For 14 crystals that contain selenium, the maximum zone-centre phonon frequency without LO shift and static permittivity were calculated with PBEsol using VASP, and the values are given below.

```
crystal            max. phonon at Γ, no LO shift (cm⁻¹)  static relative permittivity
Li3NbTe3Se (R3m)                                  392.6                           5.3
K4SeS (R-3m)                                      175.2                           6.2
Na4SeS (P4/mmm)                                   239.1                           7.0
Mg4Te2SeS (P-42m)                                 306.8                           7.7
Mg5CdSe6 (P3m1)                                   319.4                           7.8
RbAuSe (Cmcm)                                     235.6                           8.8
Zn2BeSe2S (Imm2)                                  524.7                           9.3
Mg3HgSe2S2 (Cmm2)                                 334.0                           9.4
ZnSe (P4_2/mnm)                                   234.3                           9.6
Zn4BeSe5 (I-4)                                    473.8                           9.8
Ga2CdSe4 (I-4)                                    253.4                          11.0
SiSe2 (P3_121)                                    428.4                          11.4
Na2ZnSe2 (Ibam)                                   234.3                          11.8
Mg4Se3S (P-6m2)                                   286.6                          13.9
```

The values show no evident connection between the maximum zone-centre phonon frequency without LO shift and the static permittivity. The lowest static permittivity was calculated for Li3NbTe3Se and the highest for Mg4Se3S, with values of 5.3 and 13.9 respectively.